Crystals of space group C2/m that contain silicon compared by band gap and formation energy

For 9 crystals of space group C2/m that contain silicon, the band gap and formation energy were calculated with LDA, using Quantum ESPRESSO 7.5. The results are collected in the table that follows. The mean atomic mass is included for reference. It depends only on the formula and not on any calculation.

| crystal | mean atomic mass (u) | band gap (eV) | formation energy (eV/atom) |
|---|---|---|---|
| MgSiO3 | 20 | 4.71 | −3.16 |
| SiO2 | 20 | 6.20 | −3.09 |
| In2Si2O7 | 36 | 3.12 | −2.62 |
| CoSi | 44 | 0.00 | −0.65 |
| CoNi2IrSi8 | 49 | 0.00 | −0.53 |
| CoNi3Si8 | 38 | 0.00 | −0.52 |
| WMoSi4 | 65 | 0.00 | −0.51 |
| WMoSi2Ge2 | 80 | 0.00 | −0.30 |
| SiGe4 | 64 | 0.35 | 0.01 |

A higher mean atomic mass usually goes along with a higher formation energy, although the pattern is not strict. The trend fails for CoSi against CoNi3Si8: CoSi leads in mean atomic mass (44 u against 38 u), but its formation energy is lower (−0.65 eV/atom against −0.52 eV/atom).